Table of minimum direct gap and lattice parameter a for crystals of space group P3m1 that contain tellurium

The table lists the minimum direct gap and lattice parameter a of 13 crystals of space group P3m1 that contain tellurium, calculated with rVV10 in VASP.

| crystal | minimum direct gap (eV) | a (Å) |
|---|---|---|
| GeBiSb3Te7 | 0.191 | 4.4063 |
| GeBi2Sb2Te7 | 0.255 | 4.4269 |
| Ge2BiSbTe5 | 0.454 | 4.3846 |
| ScGe2SbTe5 | 0.469 | 4.2906 |
| Sc2GeSb2Te7 | 0.525 | 4.2818 |
| Mo4Te7Se | 0.548 | 3.5731 |
| YGe2SbTe5 | 0.553 | 4.3556 |
| W4Te7Se | 0.556 | 3.5732 |
| Mo2TeS3 | 0.762 | 3.3081 |
| WMo3Te6Se2 | 0.877 | 3.5415 |
| W2TeS3 | 0.880 | 3.3069 |
| Al4TeSeS2 | 0.944 | 3.8025 |
| Mo2TeSeS2 | 1.073 | 3.3463 |

The largest lattice parameter a belongs to GeBi2Sb2Te7 (4.4269 Å), the smallest lattice parameter a to W2TeS3 (3.3069 Å). In most cases, a crystal whose lattice parameter a is larger has a smaller minimum direct gap. Al4TeSeS2 and Mo2TeS3 run against this tendency. Al4TeSeS2 has the larger lattice parameter a, 3.8025 Å against 3.3081 Å, but its minimum direct gap, 0.944 eV, is larger than the 0.762 eV of Mo2TeS3. For the 6 crystals that contain germanium, the lattice parameter a averages 4.3576 Å, compared with 3.4931 Å for all others.